Calculated density of states near the Fermi level and net spin moment per atom for crystals of three elements

The density of states near the Fermi level and net spin moment per atom shown here for 8 crystals of three elements were obtained by calculation, with MS2 as the method and VASP 6.6.1 as the program. For the structures themselves we relied on a previous relaxation with r2SCAN.

```
crystal	DOS within 0.2 eV of the Fermi level (states/eV per atom)	net moment per atom (μB)
CoAu3Sn4 (P2/m)	0.4	0.09
BaCo2As2 (I4/mmm)	0.6	0.19
TiAlO3 (R3c)	0.6	0.20
Tl2MoCl6 (Fm-3m)	0.6	0.22
SrCo2As2 (I4/mmm)	0.5	0.24
CoPdGe (P4/nmm)	0.3	0.28
TiCoGe (P-62m)	0.5	0.33
Co4NiGe (P-6m2)	0.8	1.10
```

If we set the net spin moment per atom against the density of states near the Fermi level, no clear pattern emerges for these crystals. The net spin moment per atom spans from 0.09 μB for CoAu3Sn4 up to 1.10 μB for Co4NiGe.